Using VASP 6.6.1 at the vdW-DF-cx level, I obtained the band gaps for 10 crystals that contain sulfur, as tabulated below. The geometries come from an earlier relaxation with r2SCAN+D3(BJ), not from the method used for the properties. Note on the mass column: these values follow from the formulas and were not computed.

| crystal | structure | mean atomic mass (u) | band gap (eV) |
|---|---|---|---|
| ZrHfS4 | C2/m | 66.3 | 0.88 |
| ZrS2 | R-3m | 51.8 | 0.91 |
| VMo3Te2S6 | Pm | 65.5 | 0.00 |
| VMo3S8 | Pm | 49.6 | 0.00 |
| Hf3Te2Se2S2 | C2 | 112.5 | 0.24 |
| VMo3Te4S4 | Pm | 81.5 | 0.00 |
| ZrHf2Te2Se2S2 | C2 | 102.8 | 0.18 |
| VMo3Te5S3 | Pm | 89.4 | 0.00 |
| Ga6Te4SeS | Cm | 86.6 | 0.93 |
| H8C16S3 | P2_12_12_1 | 11.0 | 2.76 |

Sorting the crystals by mean atomic mass reveals no clear pattern in the band gap. Averaged over the 4 crystals that contain molybdenum, the band gap is 0.00 eV. The remaining crystals average 0.98 eV.